Table of maximum shift of a host atom and outward shift of the neighbours for point defects in crystals that contain arsenic

For 14 point defects in crystals that contain arsenic, we report the maximum shift of a host atom and outward shift of the neighbours as obtained from calculations with PET-OMat-S, run in UPET 0.3.1.

| crystal | crystal structure | defect | max. shift of a host atom (Å) | mean outward shift of neighbours (Å) |
|---|---|---|---|---|
| Al2SbAs | P-4m2 | Sb vacancy, cell of 31 atoms | 0.66 | -0.428 |
| Ga6Sb3As2P | Pm | Sb vacancy (site 2 of 3), cell of 23 atoms | 0.58 | -0.094 |
| In4SbAsP2 | P-4m2 | In vacancy (next to 2 P and 2 Sb), −0.75% biaxial strain in the (001) plane, cell of 31 atoms | 0.57 | -0.414 |
| AlInAsP | Pmm2 | As vacancy, cell of 31 atoms | 0.52 | -0.060 |
| AlGaAsP | Pmm2 | As vacancy, cell of 31 atoms | 0.42 | -0.174 |
| AlGa4As5 | Imm2 | As vacancy (next to 2 Al and 2 Ga), cell of 29 atoms | 0.33 | -0.204 |
| AlGa4InAs6 | P3m1 | Al-on-As antisite (site 3 of 6), cell of 36 atoms | 0.24 | 0.030 |
| In4Sb2AsP | P-42m | In-on-As antisite, cell of 32 atoms | 0.22 | 0.120 |
| Al3As2P | P3m1 | As vacancy (site 1 of 2), cell of 53 atoms | 0.22 | -0.155 |
| Sc2AsPO8 | I-4m2 | As-on-Sc antisite (site 2 of 2), cell of 36 atoms | 0.17 | 0.037 |
| Al6Sb5As | Pm | As-on-Al antisite (site 2 of 6), cell of 24 atoms | 0.16 | 0.113 |
| Ga3AlAs4 | Pmm2 | As-on-Al antisite, cell of 32 atoms | 0.13 | 0.129 |
| Al6Sb3As2P | P3m1 | Al-on-Sb antisite (site 1 of 3), cell of 48 atoms | 0.10 | -0.052 |
| AlGa5As6 | P3m1 | Al-on-As antisite (site 2 of 6), cell of 36 atoms | 0.04 | 0.022 |

The outward shifts of the neighbours and maximum shifts of a host atom in the table broadly move in opposite directions, so that a crystal with a larger outward shift of the neighbours usually has a smaller maximum shift of a host atom. An example that runs the other way is the In-on-As antisite in In4Sb2AsP, whose outward shift of the neighbours of 0.120 Å is larger than the -0.052 Å of the Al-on-Sb antisite in Al6Sb3As2P, while its maximum shift of a host atom, 0.22 Å, is larger than the 0.10 Å found for the Al-on-Sb antisite in Al6Sb3As2P. The maximum shift of a host atom ranges from 0.04 Å for the Al-on-As antisite in AlGa5As6 up to 0.66 Å for the Sb vacancy in Al2SbAs.